**Calculated mean nearest-neighbour distance and work function for films with (100) faces**

We calculate the mean nearest-neighbour distance and work function of 10 films with (100) faces with PBEsol, running VASP 6.6.1, and collect the results in this table.

| crystal | crystal structure | film | mean nearest-neighbour distance (Å) | work function (eV) |
|---|---|---|---|---|
| TiSi(100) | Pnma | 12.9 Å | 2.45 | 2.975 |
| SrNi2Ge2(100) | I4/mmm | 4.1 Å | 2.43 | 3.681 |
| BaIn4(100) | – | 7 Å, In at the surface | 3.11 | 3.858 |
| TaMoN2(100) | Imm2 | 4.3 Å | 2.10 | 3.998 |
| HfSO(100) | – | 7 Å, S at the surface | 2.17 | 4.228 |
| YNi2Si2(100) | I4/mmm | 7.9 Å | 2.37 | 4.251 |
| MnGaFeBi(100) | Pmn2_1 | 6.2 Å | 2.53 | 4.293 |
| NiRuSi2(100) | P2_1 | 13.7 Å | 2.34 | 4.457 |
| Ni4WMo(100) | C2/m | 15.2 Å | 2.51 | 5.200 |
| PdPtSi(100) | I-4m2 | 4.0 Å | 2.40 | 5.217 |

The table's largest mean nearest-neighbour distance belongs to BaIn4(100) (3.11 Å), its smallest to TaMoN2(100) (2.10 Å). In these data, the work function does not follow the mean nearest-neighbour distance in any clear way. Nearly equal mean nearest-neighbour distances (2.37 Å for YNi2Si2(100), 2.40 Å for PdPtSi(100)) go with clearly different work functions (4.251 eV and 5.217 eV).